### Crystals of space group Cm compared by effective electron mass and band gap

Below are 13 crystals of space group Cm with their effective electron mass and band gap, as calculated using GPAW with GLLB-SC. The crystal structures had been relaxed with r2SCAN before these calculations.

```
crystal,electron mass (mₑ),band gap (eV)
Ga4As3F3,0.10,1.6
ZnCd3HgSe5,0.07,0.9
ZnCd3Te4,0.09,1.4
HgPb3Se2S2,0.34,1.0
Mg3HgSe2S2,0.21,2.6
Tl3AsSeS2,0.74,2.1
CdHgS2,0.10,1.1
MgCd3HgSe5,0.10,1.4
Zn4TeS3,0.19,1.7
Cd5SeS4,0.15,2.0
MgCd5S6,0.20,2.8
BaMgI2F2,0.83,5.0
ScAl3N4,0.34,5.8
```

Crystals with a larger band gap mostly have a larger effective electron mass as well, though not in every case. One exception: Cd5SeS4 has the larger band gap (2.0 eV against 1.0 eV for HgPb3Se2S2), yet its effective electron mass (0.15 mₑ) is smaller than that of HgPb3Se2S2 (0.34 mₑ). Mean band gap: 1.4 eV for the 5 crystals that contain mercury, 2.8 eV for all others.

Whether every crystal listed here can actually be made is not something these calculations establish. Some of them exist only on paper.